Calculated minimum direct gap, electron affinity and ionisation energy for films with (10-10) faces

We calculated the minimum direct gap, electron affinity and ionisation energy of 10 films with (10-10) faces with PBEsol. The calculations were run in VASP 6.6.1, and the results are collected in the table below. The crystal structures were relaxed beforehand with PBE, a different method from the one used for the values here.

| crystal | crystal structure | film | minimum direct gap (eV) | electron affinity (eV) | ionisation energy (eV) |
|---|---|---|---|---|---|
| ZnO(10-10) | wurtzite | 8.5 Å | 1.0 | 4.907 | 5.9 |
| GaN(10-10) | wurtzite | 11.2 Å | 1.5 | 4.309 | 5.7 |
| CuCl(10-10) | wurtzite | 13.3 Å | 1.1 | 4.308 | 5.4 |
| ZnSe(10-10) | wurtzite | 14.0 Å | 1.5 | 4.248 | 5.7 |
| B6As2PN3(10-10) | P31m | 8.9 Å | 0.9 | 4.236 | 4.5 |
| Pb6SeS5(10-10) | P-3m1 | 11.1 Å | 0.8 | 4.118 | 4.9 |
| AlGa2In3As3P3(10-10) | P31m | 12.3 Å | 1.0 | 4.008 | 5.0 |
| Sc2AlN3(10-10) | P-3m1 | 5.4 Å | 1.8 | 3.212 | 5.0 |
| BN(10-10) | wurtzite | 13.3 Å | 4.6 | 2.728 | 6.5 |
| NaSrP(10-10) | P-62m | 6.7 Å | 0.4 | 2.474 | 2.8 |

As a rule, crystals with a higher ionisation energy also have a larger minimum direct gap, though the tendency is not strict. One exception is ZnO(10-10). Its ionisation energy is higher than that of Sc2AlN3(10-10) (5.9 eV against 5.0 eV), yet its minimum direct gap is smaller (1.0 eV against 1.8 eV). Averaged over the 4 crystals that contain nitrogen, the minimum direct gap is 2.2 eV, compared with 1.0 eV for the rest.